## Calculated volume per atom and effective electron mass of crystals that contain tin

Here we have 7 crystals that contain tin. For each one the table gives the volume per atom and effective electron mass. These are calculated values, from PBE runs in the unnamed code.

```
crystal,volume per atom (Å³),electron mass (mₑ)
SiGeSnO6 (P1),15.23,0.5
Zn2GeSnN4 (Pc),12.81,0.1
Sc2Sn2Te5 (Cm),32.21,0.8
Si2SnC3 (Cm),12.35,0.3
Sr2ZrSnO6 (P4/mcc),13.94,0.4
SrZnSn2O6 (P4/mmm),13.43,0.2
ZnSnBi2O6 (Cm),15.01,0.5
```

For Sc2Sn2Te5 the volume per atom is 32.21 Å³. No crystal in the table goes above that. For Si2SnC3 it is 12.35 Å³, and none goes below. Now compare volume per atom and effective electron mass. Crystals with a larger volume per atom mostly have a larger effective electron mass as well. This is a tendency, not a strict rule. Here is a case that breaks the rule. Zn2GeSnN4 has a volume per atom of 12.81 Å³, Si2SnC3 one of 12.35 Å³. So the volume per atom is larger for Zn2GeSnN4. Its effective electron mass is 0.1 mₑ, though, and that is smaller than 0.3 mₑ for Si2SnC3.